Distance to the site's neighbours and change in volume per atom for a set of point defects in crystals that contain gallium

The distance to the site's neighbours and change in volume per atom of 12 point defects in crystals that contain gallium were calculated with UPET 0.3.1 at the PET-MAD-S 1.6+D3(BJ) level and are collected in the table.

| crystal | crystal structure | defect | mean distance to neighbours (Å) | change in volume (%) |
|---|---|---|---|---|
| Ga3InSe2S2 | P3m1 | 12.5% Sb | 2.58 | 2.837 |
| Al2Ga2Sb3As | Pm | 12.5% Pb | 2.83 | 1.972 |
| Ga2In2AsP3 | Pmm2 | 16.7% Ge | 2.50 | 1.649 |
| GaAlAs2 | P3m1 | Sn-doped, cell of 32 atoms | 2.59 | 1.642 |
| Ga2AsP | P-4m2 | Sb-doped, cell of 32 atoms | 2.56 | 1.564 |
| GaIn2As3 | I-4m2 | 25% Sn | 2.62 | 1.440 |
| ZnGa2O4 | spinel | Cd-doped, cell of 56 atoms | 2.11 | 1.312 |
| Al3GaSb3As | R3m | Sn-doped, cell of 32 atoms | 2.76 | 1.309 |
| Y2ScGaN4 | R3m | Sr-doped, cell of 32 atoms | 2.49 | 1.188 |
| GaP | R-3m | As-doped, +0.75% biaxial strain in the (0001) plane, cell of 28 atoms | 2.41 | 0.373 |
| Al3Ga3Sb5As | Cm | Ge-doped, cell of 24 atoms | 2.43 | −1.956 |
| Ga7InAs8 | Cm | C-doped, cell of 32 atoms | 2.07 | −3.787 |

On the whole, the distance to the site's neighbours is larger where the change in volume per atom is larger. Not every pair fits. Ga2In2AsP3 with 16.7% Ge has a change in volume per atom of 1.649 % and Sn-doped Al3GaSb3As one of 1.309 %, yet the distance to the site's neighbours of Ga2In2AsP3 with 16.7% Ge (2.50 Å) is smaller than that of Sn-doped Al3GaSb3As (2.76 Å). Al2Ga2Sb3As with 12.5% Pb has the largest distance to the site's neighbours in the table (2.83 Å), and C-doped Ga7InAs8 the smallest distance to the site's neighbours (2.07 Å).